### Table of minimum direct gap, ionisation energy and electron affinity for sheets that contain germanium

The table below lists the minimum direct gap, ionisation energy and electron affinity of 6 sheets that contain germanium, as calculated with LDA in GPAW. Relaxation of the crystal structures had been carried out beforehand with rVV10.

```
crystal	form	minimum direct gap (eV)	ionisation energy (eV)	electron affinity (eV)
GeSe	3 layers	0.9	5.0	4.0
Al2Ge2Se5	single layer	1.0	5.6	5.4
Ge2SeS	4 layers	1.1	5.0	3.9
GeS	3 layers	1.4	5.2	3.8
Ge3SnI8	2 layers	2.0	5.7	3.9
GeSnF4	2 layers	3.9	6.6	2.9
```

The minimum direct gap ranged from 0.9 eV for GeSe to 3.9 eV for GeSnF4. The minimum direct gap and the electron affinity generally moved in opposite directions: a larger minimum direct gap mostly went with a smaller electron affinity. Compared with GeSe, Al2Ge2Se5 had a larger minimum direct gap, 1.0 eV against 0.9 eV, and yet a larger electron affinity, 5.4 eV against 4.0 eV, contrary to the tendency. The 3 crystals that contain selenium had a mean minimum direct gap of 1.0 eV, compared with 2.4 eV for the others.